For 7 point defects in crystals that contain silicon, the table reports distance to the site's neighbours, maximum gap near the Fermi level and change in volume per atom. All entries come from PBE calculations run in Quantum ESPRESSO 7.5.

| crystal | crystal structure | defect | mean distance to neighbours (Å) | max. gap near the Fermi level (eV) | change in volume (%) |
|---|---|---|---|---|---|
| HfSiO4 | Cmmm | 25% P | 2.3563 | 0.3 | 18.0 |
| SiGe | Pm | 16.7% Sb | 2.6378 | 0.4 | 4.6 |
| SiGe3O8 | Cmmm | Sb-doped, cell of 48 atoms | 2.0111 | 1.3 | 4.4 |
| TiSiO4 | Cmmm | 6.25% F | 2.0795 | 1.4 | 0.9 |
| SnSiO4 | P2 | 4.17% N | 1.7972 | 1.8 | −0.8 |
| SiGe5N8 | Pm | Ga-doped, cell of 28 atoms | 1.8892 | 2.3 | 1.0 |
| Si3GeO8 | P2/m | 16.7% B | 1.9631 | 3.2 | 1.7 |

Si3GeO8 with 16.7% B has the largest maximum gap near the Fermi level in the table, at 3.2 eV, and HfSiO4 with 25% P the smallest, at 0.3 eV. Sorting by distance to the site's neighbours shows a tendency: the larger the distance to the site's neighbours, the smaller the maximum gap near the Fermi level, with some departures. Si3GeO8 with 16.7% B and SnSiO4 with 4.17% N run against this tendency: Si3GeO8 with 16.7% B has the larger distance to the site's neighbours of the two (1.9631 Å against 1.7972 Å), yet its maximum gap near the Fermi level is larger (3.2 eV against 1.8 eV).